For 11 crystals of space group Cm, we report the formation energies as obtained from calculations with PBE, run in GPAW. No calculation is needed for the mean atomic mass, which is obtained from the composition given by the formula.

```
crystal	formation energy (eV/atom)	mean atomic mass (u)
Ga3AsP2	-0.386	57.7
Al2InBi2As	-0.080	110.3
Al3In3Sb4As2	-0.164	88.5
Pt2TeSe2S	-0.353	118.0
Si3Ge8Sn2Pb	0.105	79.3
Zn4Se3S	-0.728	66.3
B6SbN5	-0.384	21.4
ScInN2	-0.759	46.9
Hf2CN	-1.398	95.7
Si8Ge3C3	0.440	34.2
Al3In3Sb4P2	-0.152	81.2
```

In this table, the mean atomic mass and the formation energy show no clear relation to each other. Taken together, the 3 crystals in the table that contain nitrogen reach a mean formation energy of -0.847 eV/atom, while the others average -0.165 eV/atom.